# A look at band gaps in crystals of space group P-62m that contain phosphorus

None of the values below were measured. The band gaps of these 6 crystals of space group P-62m that contain phosphorus were calculated with PBE in GPAW. No calculation was needed for the mean atomic mass, which the formula determines.

| crystal | band gap (eV) | mean atomic mass (u) |
|---|---|---|
| Ti3P2Se3 | 0.00 | 55 |
| SrBPF10 | 7.30 | 25 |
| FeNiP | 0.00 | 49 |
| CaBPF10 | 7.25 | 21 |
| HfMoP | 0.00 | 102 |
| BaBPF10 | 7.23 | 28 |

Consider CaBPF10 7.25 eV, SrBPF10 7.30 eV, BaBPF10 7.23 eV. One element moves down its group at each step, but the band gap goes up at some steps and down at others. By and large, the larger the band gap, the lower the mean atomic mass. Not every pair fits. With a band gap of 7.30 eV, SrBPF10 is ahead of CaBPF10 at 7.25 eV, but its mean atomic mass of 25 u is higher than the 21 u of CaBPF10. For band gap, the 3 crystals that contain boron average 7.26 eV, against 0.00 eV for the others.